# Calculated density, density of states near the Fermi level and volume per atom of crystals of two elements

For this report, the density, density of states near the Fermi level and volume per atom of 17 crystals of two elements were calculated with WC using ABINIT, and the results are collected in the following table. While the other values come from the calculations, the mean atomic mass is fixed by the formula of each crystal.

| crystal | structure | density (g/cm³) | DOS within 0.2 eV of the Fermi level (states/eV per atom) | mean atomic mass (u) | volume per atom (Å³) |
|---|---|---|---|---|---|
| YB6 | Pm-3m | 3.8 | 0.12 | 21.97 | 9.71 |
| ScN | rock salt | 4.4 | 0.03 | 29.48 | 11.18 |
| TiC | rock salt | 5.0 | 0.15 | 29.94 | 9.95 |
| VC | rock salt | 5.9 | 0.55 | 31.48 | 8.80 |
| YB2 | P6/mmm | 5.2 | 0.33 | 36.84 | 11.86 |
| AlAs | NiAs type | 4.7 | 0.21 | 50.95 | 18.11 |
| CdO | rock salt | 8.2 | 0.05 | 64.20 | 12.93 |
| Al3W | I4/mmm | 7.3 | 0.71 | 66.20 | 14.97 |
| TiMo | R-3m | 7.5 | 1.25 | 71.91 | 15.82 |
| YGa2 | P6/mmm | 6.2 | 0.41 | 76.12 | 20.27 |
| YAs | rock salt | 5.7 | 0.12 | 81.91 | 23.81 |
| MgAg3 | Cu3Au type | 8.4 | 0.29 | 86.98 | 17.09 |
| HfC | rock salt | 12.9 | 0.14 | 95.25 | 12.28 |
| CdSe | NiAs type | 7.0 | 0.06 | 95.69 | 22.70 |
| TaAl | Cmmm | 10.5 | 0.36 | 103.97 | 16.44 |
| AlW | Cmmm | 11.5 | 0.45 | 105.41 | 15.17 |
| TaGe | zinc blende | 8.7 | 0.81 | 126.79 | 24.22 |

In most cases, the crystals with a higher mean atomic mass are also the ones whose density is higher, so the two properties tend to rise together. YAs does not follow this trend, however: its mean atomic mass is higher than that of CdO (81.91 u against 64.20 u), yet its density, 5.7 g/cm³, is lower than the 8.2 g/cm³ of CdO. Since the atoms of YAs take up more room than those of CdO (23.81 Å³ against 12.93 Å³), it ends up less dense despite its heavier atoms. Density being mean atomic mass over volume per atom, this difference in volume accounts for the result. HfC and CdSe have nearly the same mean atomic mass (95.25 u and 95.69 u), but their density differs clearly, being 12.9 g/cm³ for HfC and 7.0 g/cm³ for CdSe. The mean density of the other crystals is 7.8 g/cm³, while the 4 that contain yttrium reach a mean of 5.2 g/cm³.